Calculated mean nearest-neighbour distance and band gap of crystals that contain oxygen

The table lists the mean nearest-neighbour distance and band gap of 11 crystals that contain oxygen, calculated with AM05 in VASP.

| crystal | structure | mean nearest-neighbour distance (Å) | band gap (eV) |
|---|---|---|---|
| TiIrW2O8 | Cmm2 | 1.942 | 0.0 |
| ZrTiO2 | P321 | 2.091 | 0.0 |
| RuO2 | rutile | 1.934 | 0.0 |
| Sr2ZrTaO6 | P4/mmm | 2.193 | 0.0 |
| BaPbO2 | R-3m | 2.322 | 0.0 |
| ZnAgSbO4 | I-4 | 1.973 | 0.2 |
| ZnO | rock salt | 2.138 | 0.9 |
| GeO2 | rutile | 1.898 | 1.4 |
| SrTiIn2O6 | R32 | 2.002 | 1.8 |
| TiCd2GeO6 | R3 | 1.966 | 2.4 |
| Ba2ZrHfO6 | Fm-3m | 2.255 | 3.3 |

Of all crystals listed, BaPbO2 has the largest mean nearest-neighbour distance (2.322 Å), while GeO2 has the smallest mean nearest-neighbour distance (1.898 Å). For these crystals, knowing the band gap says little about the mean nearest-neighbour distance. AM05 usually gives band gaps that are smaller than those measured.